We calculated the distance to the site's neighbours and change in volume per atom of 12 point defects in crystals that contain cobalt with PET-OMat-S, running the calculations in UPET 0.3.1. The table gathers the results.

```
crystal     crystal structure                                           defect  mean distance to neighbours (Å)  change in volume (%)
InCoO3               P6_3/mmc                       Mg-doped, cell of 30 atoms                             2.06                  1.40
NbCo2                    R-3m  25% Ni, +0.5% biaxial strain in the (111) plane                             2.37                  0.51
ZrHfCo4Si4             P4/mmm                                           25% Al                             2.40                  4.10
Co3NiSi8                 Fmmm                       Ru-doped, cell of 24 atoms                             2.41                  3.32
V2Co3Si4                P-3m1                                         8.33% Pd                             2.48                  1.79
Co2NiIr                  P3m1                                           25% Fe                             2.55                  0.41
Co2NiSi6                P-3m1                                         4.17% Ge                             2.58                  0.81
FeCo2Ge               Heusler                       Sn-doped, cell of 32 atoms                             2.58                  1.72
Co3Rh              Cu3Au type                       Nb-doped, cell of 32 atoms                             2.60                  0.54
Co4SiGe3                   R3   25% Fe, −1% biaxial strain in the (0001) plane                             2.61                 -0.12
TaCo2Ir                P4/mmm                                         12.5% Ti                             2.63                 -0.55
Co3Rh3Ru2                P3m1                                         8.33% Zn                             2.65                 -0.03
```

- For distance to the site's neighbours, the table runs from 2.06 Å for Mg-doped InCoO3 up to 2.65 Å for Co3Rh3Ru2 with 8.33% Zn.
- There is a tendency here, though not a strict law. A larger change in volume per atom generally goes with a smaller distance to the site's neighbours.
- Not every pair follows this rule. Sn-doped FeCo2Ge has a larger change in volume per atom than NbCo2 with 25% Ni (1.72 % against 0.51 %), yet its distance to the site's neighbours is larger: 2.58 Å against 2.37 Å.